Here we look at 8 films with (100) faces. For each one, the table gives the mean nearest-neighbour distance and density of states near the Fermi level as calculated with PBE using VASP 6.6.1.

```
crystal,crystal structure,film,mean nearest-neighbour distance (Å),DOS within 0.2 eV of the Fermi level (states/eV per atom)
TaAl2Ni(100),I-4m2,7.6 Å,2.534,0.83
TaV(100),Cmmm,9.7 Å,2.625,1.08
Hf3CN2(100),C2/m,9.7 Å,2.211,0.45
Al4CuRu(100),I422,12.0 Å,2.513,0.51
LiAl3(100),I4/mmm,8.1 Å,2.779,0.38
TiVO4(100),I-4m2,3.8 Å,1.819,0.57
TiCu(100),P4/nmm,7.8 Å,2.578,1.00
NiSb2(100),Pnnm,5.2 Å,2.454,0.75
```

A quick scan shows that the mean nearest-neighbour distance ranges from 1.819 Å for TiVO4(100) up to 2.779 Å for LiAl3(100). A first guess might be that density of states near the Fermi level and mean nearest-neighbour distance go together, but in this table they show no clear relation.